# Results for films with (0001) faces that contain molybdenum: mean nearest-neighbour distance and surface energy

The following table summarises mean nearest-neighbour distance and surface energy for 9 films with (0001) faces that contain molybdenum. The values were computed in UPET at the PET-OMAD-S level.

```
crystal	crystal structure	film	mean nearest-neighbour distance (Å)	surface energy (J/m²)
GaMoSi(0001)	P3_212	6.6 Å	2.54	2.2
BaMo3Se3(0001)	P6_3/m	11.2 Å	2.68	0.9
InMo3Te3(0001)	P6_3/m	11.4 Å	2.78	0.9
NbMo2(0001)	CdI2 type	5.6 Å	2.55	3.2
Rh3Mo(0001)	P6_3/mmc	6.6 Å	2.60	2.4
NaMo3Se3(0001)	P6_3/m	11.3 Å	2.64	1.0
MoSi2(0001)	P6_222	13.1 Å	2.50	1.9
TlMo3Te3(0001)	P6_3/m	9.1 Å	2.78	0.8
RbMo3Te3(0001)	P6_3/m	11.4 Å	2.82	0.8
```

A higher surface energy mostly goes with a smaller mean nearest-neighbour distance. One departure from this is found for NbMo2(0001) compared with MoSi2(0001). The surface energy is higher for NbMo2(0001) (3.2 J/m² against 1.9 J/m²), but the mean nearest-neighbour distance is larger (2.55 Å against 2.50 Å).